### Calculated minimum optical phonon frequency, maximum zone-centre phonon frequency without LO shift and minimum direct gap for crystals of space group P3m1

This record gives calculated minimum optical phonon frequency, maximum zone-centre phonon frequency without LO shift and minimum direct gap for 8 crystals of space group P3m1. The calculations were run in CP2K 2026.2 with PBEsol.

```
crystal,min. optical phonon at Γ (cm⁻¹),"max. phonon at Γ, no LO shift (cm⁻¹)",minimum direct gap (eV)
ZnCdTe2,31.4,175,0.6
Cd2SeS,36.6,263,0.6
Pb2SbI,50.1,116,0.6
Zn2SeS,58.8,304,1.3
BaZn2AsP,67.7,255,0.3
SrAlSnH,106.2,1238,1.3
ScInN2,120.2,559,1.4
SiC3,324.7,1107,3.6
```

A higher maximum zone-centre phonon frequency without LO shift mostly went together with a larger minimum direct gap. The trend did not hold for BaZn2AsP compared with Pb2SbI. Although BaZn2AsP had the higher maximum zone-centre phonon frequency without LO shift (255 cm⁻¹ versus 116 cm⁻¹), its minimum direct gap (0.3 eV) was smaller than that of Pb2SbI (0.6 eV). The largest minimum direct gap in the table belonged to SiC3, at 3.6 eV, and the smallest to BaZn2AsP, at 0.3 eV.